# Crystals of two elements: densities

The values in this table are calculated densities for 10 crystals of two elements, obtained with PBE as implemented in VASP. The mean atomic mass is not a calculated result but follows from the formula.

```
crystal	structure	mean atomic mass (u)	density (g/cm³)
TlRh4	Im-3m	123.2	9.9
SnAs2	R-3m	89.5	6.5
Si4Ge	P6/mmm	37.0	3.5
BeTe	P4_12_12	68.3	5.0
Rb16H	Pm	80.5	1.6
InOs	WC type	152.5	14.6
GaSn4	Im-3m	108.9	6.2
MnAl5	P6/mmm	31.6	3.6
MoSi2	P1	50.7	5.8
Zn2Cl3	P-3m1	47.4	3.5
```

A higher mean atomic mass is, as a rule, accompanied by a higher density. Rb16H and MnAl5 go against this tendency. The mean atomic mass of Rb16H is higher (80.5 u against 31.6 u), yet its density is lower: 1.6 g/cm³ against 3.6 g/cm³. Rb16H has the heavier atoms yet is the less dense of the two. Its atoms take up more room, with a volume per atom of 82.20 Å³ against 14.73 Å³ for MnAl5. Since density is mean atomic mass divided by volume per atom, this larger volume accounts for the lower density. The highest density in the table belongs to InOs, at 14.6 g/cm³, and the lowest to Rb16H, at 1.6 g/cm³.